### Crystals of three elements: calculated Fermi velocity and density of states near the Fermi level

The following table summarises Fermi velocity and density of states near the Fermi level for 10 crystals of three elements. The values were computed in Quantum ESPRESSO at the LDA level. Prior to these calculations, the structures had been relaxed with PBE. Unlike the other values, the mean atomic mass was not calculated but taken from the formula.

```
crystal  structure  mean atomic mass (u)  mean Fermi velocity (×10⁵ m/s)  DOS within 0.2 eV of the Fermi level (states/eV per atom)
MnCoB2        Amm2                  33.9                            1.88                                                        0.9
TaNbGe2     P4/mmm                 104.8                            4.89                                                        0.7
TaNbSi2     P4/mmm                  82.5                            5.49                                                        0.7
FeMoP2       P-3m1                  53.4                            3.01                                                        0.6
MnMoP2       P-3m1                  53.2                            3.66                                                        0.5
MgCuO2       P-6m2                  30.0                            2.90                                                        0.5
HfWN2        P-6m2                  97.6                            6.08                                                        0.4
TaNbC2      P4/mmm                  74.5                            8.46                                                        0.3
TaNbB2      P4/mmm                  73.9                            5.43                                                        0.2
TaNbN2       P-6m2                  75.5                            4.31                                                        0.2
```

Values of the Fermi velocity range from 1.88 ×10⁵ m/s for MnCoB2 to 8.46 ×10⁵ m/s for TaNbC2. A higher Fermi velocity mostly goes with a higher mean atomic mass.

The tendency does not hold for TaNbC2 compared with TaNbGe2. With Fermi velocity values of 8.46 ×10⁵ m/s and 4.89 ×10⁵ m/s, their mean atomic masses are 74.5 u and 104.8 u, so the mean atomic mass of TaNbC2 is lower. Among the 5 crystals that contain niobium, the Fermi velocity averages 5.72 ×10⁵ m/s, against 3.51 ×10⁵ m/s among the others. The series TaNbC2 8.46 ×10⁵ m/s, TaNbSi2 5.49 ×10⁵ m/s, TaNbGe2 4.89 ×10⁵ m/s, in which one element is exchanged down its group, shows the Fermi velocity falling at each step.